Set: 14 crystals of space group R-3m. Quantities: minimum optical phonon frequency, mean nearest-neighbour distance and bulk modulus. Source: PBE calculations in VASP.

```
crystal    min. optical phonon at Γ (cm⁻¹)  mean nearest-neighbour distance (Å)  bulk modulus (GPa)
Cs2Rb2PBr                               32                                 3.51                 7.8
CsRbH2                                  41                                 3.09                10.2
CsKBr2                                  55                                 3.47                11.7
CsNaF2                                  71                                 2.63                27.8
TlSbTe2                                 38                                 3.20                29.6
Sb                                     104                                 2.95                34.5
KSbS2                                   40                                 2.90                40.0
NaYS2                                  119                                 2.80                45.8
Pb2SeS                                  35                                 3.04                49.7
Sn2SeS                                 −47                                 2.96                51.0
CdPb3S4                                 37                                 2.92                57.1
InCuO2                                 122                                 1.94               120.1
Sc3In2N5                                81                                 2.28               183.4
Hf5C2N3                                 72                                 2.28               256.0
```

A larger mean nearest-neighbour distance usually goes with a lower bulk modulus in this table. Not all pairs follow the trend. Pb2SeS has a larger mean nearest-neighbour distance than CsNaF2 (3.04 Å vs. 2.63 Å). Its bulk modulus is higher, though: 49.7 GPa vs. 27.8 GPa. The bulk modulus spans from 7.8 GPa for Cs2Rb2PBr to 256.0 GPa for Hf5C2N3. Mean bulk modulus: 14.4 GPa for the 4 crystals that contain caesium, 86.7 GPa for the others. The minus sign on a frequency marks it as imaginary. One imaginary frequency is enough to show that the structure is unstable in this form.